Below are density of states near the Fermi level, change in volume per atom and distance to the site's neighbours for 6 bismuth-doped crystals. All numbers come from our own LDA calculations in GPAW 26.7.0.

| crystal | crystal structure | defect | DOS within 0.4 eV of the Fermi level (states/eV per atom) | change in volume (%) | mean distance to neighbours (Å) |
|---|---|---|---|---|---|
| TaPbS2 | P6_3/mmc | Bi-doped, cell of 32 atoms | 0.28 | 0.10 | 2.845 |
| AgAu2Sn | P-6m2 | Bi-doped, cell of 32 atoms | 0.44 | 0.58 | 2.859 |
| Si4Ge3C | P-43m | Bi-doped, cell of 64 atoms | 0.12 | 1.16 | 2.579 |
| ZrTaNb2N4 | P3m1 | Bi-doped, −2.4% biaxial strain in the (0001) plane, cell of 32 atoms | 0.24 | 1.64 | 2.359 |
| Ge6SnPb | P3m1 | Bi-doped, cell of 32 atoms | 0.19 | 2.44 | 2.782 |
| CoSi2 | fluorite | Bi-doped, cell of 24 atoms | 0.32 | 4.55 | 2.431 |

For the distance to the site's neighbours, Bi-doped AgAu2Sn leads the table with 2.859 Å, and Bi-doped ZrTaNb2N4 comes last with 2.359 Å. The table shows the change in volume per atom mostly running against the distance to the site's neighbours: larger distance to the site's neighbours, smaller change in volume per atom. Bi-doped AgAu2Sn and Bi-doped TaPbS2 do not fit the tendency. With the larger distance to the site's neighbours (2.859 Å against 2.845 Å), Bi-doped AgAu2Sn still has the larger change in volume per atom (0.58 % against 0.10 %).